**Lanthanum-doped crystals: change in volume per atom and distance to the site's neighbours**

The table lists change in volume per atom and distance to the site's neighbours for 14 lanthanum-doped crystals, calculated at the PBEsol level with VASP 6.6.1.

| crystal | crystal structure | defect | change in volume (%) | mean distance to neighbours (Å) |
|---|---|---|---|---|
| BaCu2S2 | I4/mmm | La-doped, cell of 25 atoms | −2.5 | 3.123 |
| NaCu2 | cubic Laves | La-doped, cell of 24 atoms | 2.5 | 3.050 |
| ThB6 | Pm-3m | La-doped, cell of 28 atoms | 0.7 | 3.013 |
| SrTiO3 | I4/mcm | La-doped, cell of 40 atoms | 0.1 | 2.711 |
| GdBi2IO4 | P4/mmm | La-doped, cell of 32 atoms | 1.1 | 2.476 |
| Sc2Si2O7 | C2/m | La-doped, cell of 33 atoms | 2.8 | 2.438 |
| BaF2 | fluorite | La-doped, cell of 24 atoms | −1.8 | 2.428 |
| CaPbH4 | Pmn2_1 | La-doped, cell of 24 atoms | 2.1 | 2.423 |
| Zr3HfO8 | Amm2 | La-doped, cell of 24 atoms | 5.0 | 2.392 |
| HfWO4 | P4/mmm | La-doped, cell of 24 atoms | 3.8 | 2.379 |
| HfSiC2 | R3m | La-doped, cell of 28 atoms | 2.6 | 2.366 |
| Zr2HfTiO8 | I-4 | La-doped, cell of 48 atoms | 2.4 | 2.343 |
| HfSnO4 | Pmn2_1 | La-doped, cell of 24 atoms | 5.5 | 2.331 |
| Ba2ZrSnO6 | P4/mmm | La-doped, cell of 40 atoms | 3.6 | 2.250 |

Where the change in volume per atom is larger, the distance to the site's neighbours is usually smaller. Counter to this, the distance to the site's neighbours of La-doped NaCu2 (3.050 Å) is larger than that of La-doped BaF2 (2.428 Å), although La-doped NaCu2 has the larger change in volume per atom (2.5 % against −1.8 %).

The trend also fails for La-doped Sc2Si2O7 versus La-doped Zr2HfTiO8, where the larger change in volume per atom of La-doped Sc2Si2O7 (2.8 % vs. 2.4 %) is accompanied by a larger distance to the site's neighbours (2.438 Å vs. 2.343 Å). Extremes of change in volume per atom: La-doped HfSnO4 at 5.5 % and La-doped BaCu2S2 at −2.5 %. Crystals that contain hafnium (5 in total) average 3.9 % in change in volume per atom, the others 1.0 %.